**Summary of transverse speed of sound and Young's modulus across crystals of three elements**

For 8 crystals of three elements, the table lists transverse speed of sound and Young's modulus. These are calculated values, obtained with PBEsol in the unnamed code.

| crystal | structure | transverse speed of sound (km/s) | Young's modulus (GPa) |
|---|---|---|---|
| MgCdGe | half-Heusler | 2.04 | 59 |
| LaWO4 | Cmmm | 2.57 | 136 |
| Li2HfF6 | P-31m | 2.70 | 93 |
| LuWO4 | Cmmm | 2.84 | 202 |
| ZrTi2C | Cmmm | 3.50 | 169 |
| Al3Ni2Rh | P4/mmm | 3.63 | 232 |
| Sc2HfN3 | P-3m1 | 4.85 | 430 |
| Sc2ZrN3 | P-3m1 | 5.66 | 417 |

The table suggests that the Young's modulus tends to be higher in crystals whose transverse speed of sound is higher, at least as a rule. Take Li2HfF6 and LaWO4, which do not fit: the transverse speed of sound of Li2HfF6 is higher (2.70 km/s, against 2.57 km/s for LaWO4), whilst its Young's modulus is lower (93 GPa, against 136 GPa). Sc2ZrN3 has the highest transverse speed of sound in the table, at 5.66 km/s, and MgCdGe the lowest, at 2.04 km/s.